Calculated density and mean nearest-neighbour distance of crystals of three elements

For 14 crystals of three elements, the table gives the density and mean nearest-neighbour distance obtained from PET-OMat-S calculations in UPET. The mean atomic mass is not a calculated result but follows from the formula.

| crystal | structure | density (g/cm³) | mean nearest-neighbour distance (Å) | mean atomic mass (u) |
|---|---|---|---|---|
| NiCuRu4 | P-3m1 | 11.0 | 2.618 | 87.8 |
| NiAuSn2 | P-6m2 | 10.1 | 2.626 | 123.3 |
| PdRuSi2 | P2_1/m | 7.7 | 2.435 | 65.9 |
| CuBiS2 | R-3m | 7.0 | 2.659 | 84.2 |
| NbCoSi2 | Pmmm | 6.5 | 2.579 | 52.0 |
| MnFeP2 | Pmc2_1 | 6.2 | 2.251 | 43.2 |
| HfTi3O8 | C2/m | 5.6 | 1.977 | 37.5 |
| Cd5Te3Se2 | I-4m2 | 5.4 | 2.784 | 110.3 |
| CaPbH4 | Pmn2_1 | 5.3 | 2.288 | 41.9 |
| Co2PCl | P-4m2 | 5.2 | 2.218 | 46.1 |
| MgCd2Te3 | Imm2 | 4.9 | 2.836 | 105.3 |
| KNaGe7 | P3m1 | 4.7 | 2.823 | 63.4 |
| Zn2SeS | Pmn2_1 | 4.6 | 2.390 | 60.4 |
| Si5Ge5Sn2 | P3m1 | 4.2 | 2.448 | 61.7 |

At 2.836 Å, the mean nearest-neighbour distance of MgCd2Te3 is the largest in the set. That of HfTi3O8, 1.977 Å, is the smallest. Taken over the whole table, a larger mean nearest-neighbour distance is mostly found together with a higher mean atomic mass. An exception is NiCuRu4 against KNaGe7: NiCuRu4 has the higher mean atomic mass of the two (87.8 u against 63.4 u), yet its mean nearest-neighbour distance of 2.618 Å is smaller than that of KNaGe7 (2.823 Å). Another exception is NiAuSn2 compared with MgCd2Te3. Although the mean atomic mass of NiAuSn2 is higher (123.3 u versus 105.3 u), its mean nearest-neighbour distance (2.626 Å) is smaller than that of MgCd2Te3 (2.836 Å).